The table lists the shear modulus, bulk modulus, volume per atom and elastic constant C44 of 12 crystals of four elements, all calculated with r2SCAN in VASP.

```
crystal	shear modulus (GPa)	bulk modulus (GPa)	volume per atom (Å³)	C44 (GPa)
AlInB2N4 (P-4m2)	144.26	248	9.021	148.37
Sr2FeRuO6 (Fm-3m)	93.44	172	12.172	92.03
TiInFeCo (F-43m)	105.02	187	13.577	110.24
InBPN (P3m1)	80.40	138	13.886	52.54
Ba2AgSbO6 (I4/m)	43.83	114	14.590	26.94
Ba2AlOsS6 (Fm-3m)	35.89	84	21.553	38.71
KYCdN2 (P-4m2)	20.54	44	22.442	5.63
Ba2AlOsSe6 (Fm-3m)	23.77	67	25.194	23.67
MgHgSn2As4 (I-4)	25.19	54	28.047	34.62
AlInBiP (P3m1)	27.59	54	28.716	21.61
Al2GaInSb4 (P-4m2)	29.26	52	30.706	36.72
CsGeI2F (P4/mmm)	15.12	28	33.666	14.74
```

On the whole, the crystals with a higher bulk modulus are also the ones with a higher shear modulus. The trend fails for Ba2AlOsSe6 and Al2GaInSb4. Ba2AlOsSe6 leads in bulk modulus, 67 GPa to 52 GPa, and yet its shear modulus of 23.77 GPa is lower than the 29.26 GPa of Al2GaInSb4.

For the 5 crystals that contain indium, the mean shear modulus comes to 77.31 GPa. The others average 36.83 GPa. AlInB2N4 has the highest shear modulus in the table, 144.26 GPa, while CsGeI2F has the lowest, 15.12 GPa.